# Computed volume per atom and formation energy of crystals of space group P4/mmm that contain iridium

The table lists the volume per atom and formation energy of 19 crystals of space group P4/mmm that contain iridium, all calculated with MACE-MPA-0 in MACE 0.3.16.

| crystal | volume per atom (Å³) | formation energy (eV/atom) |
|---|---|---|
| TiAlIr2 | 14.499 | -0.91 |
| Ti5Ir3 | 15.121 | -0.75 |
| AlGaIr2 | 13.913 | -0.68 |
| Al2Ir | 17.013 | -0.68 |
| TaNbIr2 | 16.193 | -0.56 |
| NbIr | 16.218 | -0.51 |
| IrRuSi2 | 12.887 | -0.49 |
| CoIrSi4 | 14.200 | -0.48 |
| Ti4Au3Ir | 16.699 | -0.43 |
| TaIr2Mo | 15.487 | -0.42 |
| TaCo2Ir | 13.235 | -0.39 |
| Zr4Cu3Ir | 17.645 | -0.31 |
| Nb2CoIr | 15.325 | -0.28 |
| Ti4Cu3Ir | 14.633 | -0.27 |
| Ti4Ag3Ir | 16.916 | -0.12 |
| AlInIr6 | 15.118 | -0.12 |
| Nb4Cu3Ir | 15.322 | -0.09 |
| AlCu2Ir | 13.002 | -0.07 |
| IrRu | 14.201 | -0.02 |

Between formation energy and volume per atom the table reveals no consistent trend. No monotonic trend in the formation energy emerges down the group: Ti4Cu3Ir -0.27 eV/atom, Ti4Ag3Ir -0.12 eV/atom, Ti4Au3Ir -0.43 eV/atom.